The following 8 crystals that contain rhenium are shown with densities of states near the Fermi level. The calculations used r2SCAN and were run in VASP. The structures were not relaxed with the method used here. They were relaxed with r2SCAN+rVV10 first. Unlike the other values, the mean atomic mass follows directly from the formula.

| crystal | mean atomic mass (u) | DOS within 0.2 eV of the Fermi level (states/eV per atom) |
|---|---|---|
| ReSnTe4 (P2/m) | 136 | 0.438 |
| ReSnTe2Se2 (Pm) | 120 | 0.442 |
| PtReS4 (C2/m) | 85 | 0.473 |
| ReSnSe4 (P2/m) | 103 | 0.485 |
| ReCl6 (R-3) | 57 | 0.511 |
| ReMoTe4 (P-6m2) | 132 | 0.568 |
| ReSnS4 (P2/m) | 72 | 0.624 |
| ReSnTe4 (P3m1) | 136 | 0.774 |

Knowing the density of states near the Fermi level of a crystal here says little about its mean atomic mass.